Listed here are 15 crystals of space group P-43m with their density and mean nearest-neighbour distance, each obtained from a PET-MAD-S 1.6 calculation in UPET 0.3.1.

| crystal | density (g/cm³) | mean nearest-neighbour distance (Å) |
|---|---|---|
| Na3CuI4 | 3.44 | 2.7849 |
| AlB3P4 | 2.77 | 2.0541 |
| Ga4BiSb3 | 5.96 | 2.6768 |
| AlBi3N4 | 8.31 | 2.0943 |
| Y3SiBrN4 | 4.95 | 2.1223 |
| Ga4Sb3N | 5.81 | 2.2814 |
| Mg3ZnSe4 | 3.71 | 2.5116 |
| Be4Te3Se | 4.87 | 2.3476 |
| Sn3C5 | 6.70 | 1.8487 |
| AlGa3Sb4 | 5.16 | 2.6630 |
| LiAlH4 | 0.97 | 1.6603 |
| Ga4As3N | 5.53 | 2.2033 |
| Y3BePS4 | 3.53 | 2.3817 |
| TaCu3Te4 | 6.92 | 2.6111 |
| LiAlF4 | 2.61 | 1.7215 |

Here, mean nearest-neighbour distance seems unrelated to density.